Crystals that contain aluminium and their Young's modulus, Debye temperature, refractive index and effective electron mass

Below are 8 crystals that contain aluminium. We calculated their Young's modulus, Debye temperature, refractive index and effective electron mass with PBE, using the unnamed code.

| crystal | structure | Young's modulus (GPa) | elastic Debye temperature (K) | long-wavelength refractive index | electron mass (mₑ) |
|---|---|---|---|---|---|
| Sc3AlInN5 | R3m | 298.03 | 711.6 | 2.995 | 0.5 |
| Al2AsP | C2 | 108.81 | 447.6 | 2.964 | 0.3 |
| Al2AsP | R3m | 108.75 | 447.6 | 2.960 | 0.3 |
| YAlInN3 | Cm | 139.01 | 434.4 | 2.492 | 0.3 |
| AlGa4InN6 | Cm | 238.25 | 584.1 | 2.467 | 0.2 |
| YAlGaN3 | Cm | 174.54 | 525.3 | 2.422 | 0.7 |
| Al3GaIn2N6 | P1 | 232.20 | 601.9 | 2.412 | 0.2 |
| GaAlN2 | Cm | 277.82 | 724.8 | 2.278 | 0.2 |

Of all crystals in the table, Sc3AlInN5 has the highest Young's modulus (298.03 GPa). Al2AsP (R3m) has the lowest Young's modulus (108.75 GPa). As a rule, a higher Young's modulus comes with a higher Debye temperature. There may be exceptions.

Compare YAlInN3 (Young's modulus 139.01 GPa, Debye temperature 434.4 K) with Al2AsP (R3m) (Young's modulus 108.75 GPa, Debye temperature 447.6 K). YAlInN3 has the higher Young's modulus, yet the lower Debye temperature. The mean Young's modulus is 230.70 GPa for the 4 crystals that contain gallium. It is 163.65 GPa for the remaining crystals.